Computed effective electron mass and minimum direct gap for a set of crystals that contain hydrogen

The table holds effective electron mass and minimum direct gap for 11 crystals that contain hydrogen. The values come from rVV10 calculations run in the unnamed code. Whether each of these crystals can be made is not shown by such calculations. Some of them exist only on paper.

| crystal | electron mass (mₑ) | minimum direct gap (eV) |
|---|---|---|
| H4SeCN2 (Pnma) | 1.50 | 2.76 |
| MgH6C2 (P2_1/c) | 0.47 | 3.39 |
| H4SeCN2 (P-42_1m) | 1.76 | 3.30 |
| H4C8N (P-1) | 2.20 | 1.44 |
| H11C16N3 (P-1) | 5.42 | 1.76 |
| HgH4C3NCl2 (P-1) | 1.53 | 2.59 |
| H4CSN2 (P2_1/c) | 0.73 | 4.07 |
| H4CSN2 (P2_12_12) | 1.21 | 3.46 |
| Te3H8C16 (P2_12_12_1) | 3.73 | 1.73 |
| ZnH10C10I4N2 (P2_1/c) | 4.36 | 1.09 |
| H8C16O3 (P2_12_12_1) | 2.12 | 2.77 |

As a rule, a larger effective electron mass goes with a smaller minimum direct gap, though not in every case. H4SeCN2 (P-42_1m) and H4SeCN2 (Pnma) do not fit. The effective electron mass is larger for H4SeCN2 (P-42_1m) (1.76 mₑ against 1.50 mₑ), while the minimum direct gap of H4SeCN2 (P-42_1m) is larger (3.30 eV against 2.76 eV). Likewise, H11C16N3 and H4C8N do not follow the trend. Of the two, H11C16N3 has the larger effective electron mass (5.42 mₑ against 2.20 mₑ), while its minimum direct gap, 1.76 eV, is larger than the 1.44 eV of H4C8N.